## Point defects in crystals that contain oxygen compared by maximum gap near the Fermi level and maximum atomic spin moment

We calculate the maximum gap near the Fermi level and maximum atomic spin moment of 10 point defects in crystals that contain oxygen. We use PW91 and run the calculations in SIESTA. The table below shows the results. Before these calculations we relax all structures with PBE.

| crystal | crystal structure | defect | max. gap near the Fermi level (eV) | max. spin moment of an atom (μB) |
|---|---|---|---|---|
| ZrHfSi2O8 | I-4 | Si vacancy (site 2 of 2), cell of 59 atoms | 3.3 | 0.721 |
| Mg2PbS3O12 | P6_3/m | H interstitial, cell of 37 atoms | 3.2 | 0.748 |
| Nb2O5 | C2/c | O vacancy (next to 2 Nb), cell of 27 atoms | 2.2 | 0.494 |
| LaPO4 | I4_1/amd | Cl-doped, cell of 36 atoms | 2.1 | 0.501 |
| LuBi2ClO4 | P4/mmm | 12.5% Ti | 1.4 | 0.783 |
| Li2HfWO6 | R3 | Ni-doped, cell of 40 atoms | 1.2 | 1.342 |
| Ge2N2O | Cmc2_1 | N vacancy, cell of 29 atoms | 1.2 | 0.241 |
| ZnO | rock salt | Zn vacancy, cell of 31 atoms | 1.0 | 0.142 |
| MgZn3O4 | P3m1 | Ag-doped, cell of 32 atoms | 0.9 | 0.304 |
| BiFeO3 | R3c | Pb-doped, cell of 30 atoms | 0.4 | 3.835 |

The maximum atomic spin moment neither rises nor falls in any clear way with the maximum gap near the Fermi level here. The maximum gap near the Fermi level ranges from 0.4 eV for Pb-doped BiFeO3 to 3.3 eV for the Si vacancy in ZrHfSi2O8.